The table covers 13 crystals that contain nitrogen. Their minimum direct gaps were not measured but calculated, using LDA as implemented in CP2K 2026.2. The crystal structures had been relaxed with rev-vdW-DF2 before these calculations. Mean atomic masses were taken from the formulas, not from the calculations.

| crystal | structure | minimum direct gap (eV) | mean atomic mass (u) |
|---|---|---|---|
| GaIn2BN4 | Pmm2 | 0.16 | 46 |
| Y2GaBN4 | Pmm2 | 0.38 | 39 |
| InBN2 | Amm2 | 0.54 | 38 |
| InB7N8 | Amm2 | 0.92 | 19 |
| GaB5P2N4 | Cm | 1.53 | 20 |
| ScB7N8 | Amm2 | 1.76 | 15 |
| AlGaB2N4 | P-6m2 | 1.88 | 22 |
| ScB2N3 | Cmcm | 1.89 | 18 |
| Al2GaBN4 | Pmm2 | 2.21 | 24 |
| AlB3N4 | P-6m2 | 2.22 | 14 |
| ScBN2 | P3m1 | 2.25 | 21 |
| AlB2N3 | P-6m2 | 2.63 | 15 |
| AlB3N4 | Pmm2 | 2.73 | 14 |

A larger minimum direct gap tended to go with a lower mean atomic mass in this table. Not every pair followed it. ScBN2 had a larger minimum direct gap than ScB7N8 (2.25 eV against 1.76 eV), but a mean atomic mass of 21 u, which was higher than the 15 u of ScB7N8. Al2GaBN4 compared with InB7N8 is an exception too. Although the minimum direct gap of Al2GaBN4 is larger (2.21 eV against 0.92 eV), its mean atomic mass is higher: 24 u against 19 u. At the two ends of the range of minimum direct gap stood AlB3N4 (Pmm2) with 2.73 eV and GaIn2BN4 with 0.16 eV. The mean minimum direct gap was 0.54 eV for the 3 crystals that contain indium and 1.95 eV for the rest.